### Calculated band gaps of crystals that contain lithium

The values below are calculated, not measured. They give the band gaps of 6 crystals that contain lithium, from PBE0 runs in VASP 6.6.1. The atomic positions and cells had been relaxed with PBEsol before these runs. The mean atomic mass is not a calculated result. It follows from the formula.

```
crystal	band gap (eV)	mean atomic mass (u)
NaLiSi4N6 (Cm)	6.8	18.86
LiI (wurtzite)	6.2	66.92
LiC (Immm)	5.3	9.48
Li2Te (antifluorite)	3.8	47.16
Li4CuAgAu2O4 (Fmm2)	2.9	54.76
Li3Sb (P6_3/mmc)	1.6	35.65
```

The band gap ranges from 1.6 eV for Li3Sb to 6.8 eV for NaLiSi4N6. For these crystals, the mean atomic mass and the band gap do not seem to be related.